Table 1 lists the distance to the site's neighbours, substitution energy and maximum atomic spin moment of 11 copper-doped crystals. I calculated all values with PBE in Quantum ESPRESSO.

| crystal | crystal structure | defect | mean distance to neighbours (Å) | substitution energy (eV) | max. spin moment of an atom (μB) |
|---|---|---|---|---|---|
| ZrHfO4 | P2_1 | Cu-doped, cell of 24 atoms | 2.1700 | 11.4 | 0.365 |
| ZnCdO2 | P3m1 | Cu-doped, cell of 32 atoms | 2.0431 | 2.4 | 0.565 |
| MgZn2O3 | P3m1 | Cu-doped, cell of 36 atoms | 2.0071 | 5.0 | 0.592 |
| Zn2Al3GaO8 | R-3m | Cu-doped, cell of 28 atoms | 1.9893 | 2.6 | 0.608 |
| KMgF3 | cubic perovskite | Cu-doped, cell of 35 atoms | 2.0587 | 6.4 | 0.760 |
| HfO2 | P4_2/nmc | Cu-doped, cell of 24 atoms | 1.9594 | 11.8 | 0.960 |
| NiO | R-3m | Cu-doped, cell of 28 atoms | 2.1591 | 0.5 | 1.335 |
| Co | fcc | Cu-doped, cell of 27 atoms | 2.5139 | 0.4 | 1.757 |
| MnZn | CsCl type | Cu-doped, cell of 32 atoms | 2.5913 | 0.1 | 3.341 |
| BaFeF4 | Cmc2_1 | Cu-doped, cell of 24 atoms | 2.2632 | 0.2 | 3.488 |
| Mn3O4 | I4_1/amd | Cu-doped, cell of 28 atoms | 2.0412 | 1.4 | 3.723 |

As a rule, though not without exception, a crystal with a higher substitution energy has a smaller maximum atomic spin moment here. An exception is Cu-doped HfO2: its substitution energy of 11.8 eV is higher than that of Cu-doped ZnCdO2 (2.4 eV), but its maximum atomic spin moment is larger, 0.960 μB compared with 0.565 μB. The maximum atomic spin moment ranges from 0.365 μB for Cu-doped ZrHfO4 to 3.723 μB for Cu-doped Mn3O4. All defects are neutral, and their energies refer to atoms exchanged with the pure elements.